## Crystals of space group P31m: formation energy, estimated Vickers hardness and Debye temperature

We run MACE with MACE-MPA-0+D3(BJ) on 7 crystals of space group P31m and report their calculated formation energy, estimated Vickers hardness and Debye temperature in the table.

| crystal | formation energy (eV/atom) | estimated Vickers hardness (GPa) | elastic Debye temperature (K) |
|---|---|---|---|
| Ga6As5N | -0.2783 | 5 | 295.9 |
| Al3Ga3Sb2As3P | -0.2985 | 5 | 315.1 |
| Al3Ga3SbAs3P2 | -0.3656 | 5 | 340.1 |
| Al5InP6 | -0.5018 | 6 | 450.6 |
| AlIn2Si3C3N3 | -0.4020 | 15 | 644.3 |
| Al5GaN6 | -1.3974 | 16 | 802.4 |
| Al2InSi3C3N3 | -0.6625 | 17 | 779.0 |

- The formation energy reaches its maximum for Ga6As5N (-0.2783 eV/atom) and its minimum for Al5GaN6 (-1.3974 eV/atom).
- Crystals with a higher Debye temperature mostly have a lower formation energy.
- One exception involves AlIn2Si3C3N3 and Al5InP6. The Debye temperature of AlIn2Si3C3N3 is higher (644.3 K against 450.6 K), but its formation energy is higher (-0.4020 eV/atom against -0.5018 eV/atom).
- The 3 crystals that contain arsenic have a mean formation energy of -0.3141 eV/atom, the others one of -0.7409 eV/atom.

Such calculations cannot settle whether each crystal here can be made, and a few of them exist only on paper.